The table below lists the volume per atom and net spin moment per atom of 7 crystals of three elements, calculated at the PBE level with VASP 6.6.1. The mean atomic mass is not a calculated result but follows directly from the chemical formula.

| crystal | volume per atom (Å³) | mean atomic mass (u) | net moment per atom (μB) |
|---|---|---|---|
| MgCoCu2 (P-42m) | 13.20 | 53 | 0.0 |
| VRuSi (Ima2) | 13.57 | 60 | 0.2 |
| Sc2Co3Si5 (C2/c) | 13.81 | 41 | 0.0 |
| LiV8Ag3 (P4/mmm) | 15.06 | 62 | 0.0 |
| LaZnCo2 (P6_3/mmc) | 16.52 | 81 | 0.4 |
| Li8CoS6 (P6_3cm) | 17.80 | 20 | 0.3 |
| SrMn2Si2 (P4mm) | 22.88 | 51 | 0.9 |

A larger net spin moment per atom is mostly found in crystals whose volume per atom is also larger. For LiV8Ag3 and VRuSi the tendency does not hold. With 15.06 Å³, the volume per atom of LiV8Ag3 is larger than the 13.57 Å³ of VRuSi, yet its net spin moment per atom, 0.0 μB, is smaller than 0.2 μB.